# Calculated Fermi velocity, shear modulus, Poisson's ratio and elastic constant C13 of crystals of two elements

The Fermi velocity, shear modulus, Poisson's ratio and elastic constant C13 of 6 crystals of two elements were computed with VASP, using PBEsol, and are shown in the following table.

```
crystal            mean Fermi velocity (×10⁵ m/s)  shear modulus (GPa)  Poisson's ratio  C13 (GPa)
TiIn (P4/mmm)                                 3.6                   62             0.26       81.4
NiRu2 (P-3m1)                                 3.6                  145             0.29      140.2
NbAl (I4_1/amd)                               4.3                   61             0.32      100.5
CuPt (R-3m)                                   7.5                   90             0.33      144.2
Zn3Pd (P-6m2)                                 7.9                   39             0.35       89.2
In2Au (CdI2 type)                            11.2                   14             0.38       58.4
```

If one sorts the crystals by Poisson's ratio, the Fermi velocity mostly increases along with it: a higher Poisson's ratio tends to come with a higher Fermi velocity.